Computed formation energy, volume per atom and electronic permittivity for crystals of space group C2

This entry gives the calculated formation energy, volume per atom and electronic permittivity for 12 crystals of space group C2, obtained with PBEsol in VASP.

```
crystal     formation energy (eV/atom)  volume per atom (Å³)  electronic relative permittivity
Al3BiO6                          -2.52                  13.8                               3.4
MgZn2Cd3S6                       -0.80                  22.4                               5.8
LaYSi2O7                         -3.31                  13.6                               3.4
TiSn2O6                          -2.10                  12.8                               4.3
Ge2SnO6                          -1.60                  14.7                               3.4
TiSi2GeO8                        -2.61                  16.5                               2.6
HfSi2O6                          -3.03                  15.5                               2.7
Na3LiAl4O8                       -2.65                  12.1                               2.7
TiC2O6                           -1.72                   9.8                               4.1
InPSe2S2                         -0.31                  25.6                               7.0
Ti2GeO6                          -2.59                  17.1                               3.4
Si3Ge3N8                         -0.67                  10.4                               5.2
```

Of all entries, InPSe2S2 has the highest electronic permittivity (7.0) and TiSi2GeO8 the lowest electronic permittivity (2.6). A higher electronic permittivity generally goes along with a higher formation energy in this table, although the trend is not strict. LaYSi2O7 runs against this trend. Its electronic permittivity is higher than that of TiSi2GeO8 (3.4 against 2.6), yet its formation energy is lower (-3.31 eV/atom against -2.61 eV/atom). A further exception involves TiSn2O6 and Ge2SnO6: TiSn2O6 has the higher electronic permittivity (4.3 against 3.4), yet its formation energy of -2.10 eV/atom is lower than the -1.60 eV/atom of Ge2SnO6. Among the crystals that contain oxygen, 9 in number, the electronic permittivity averages 3.3. Among the rest it averages 6.0.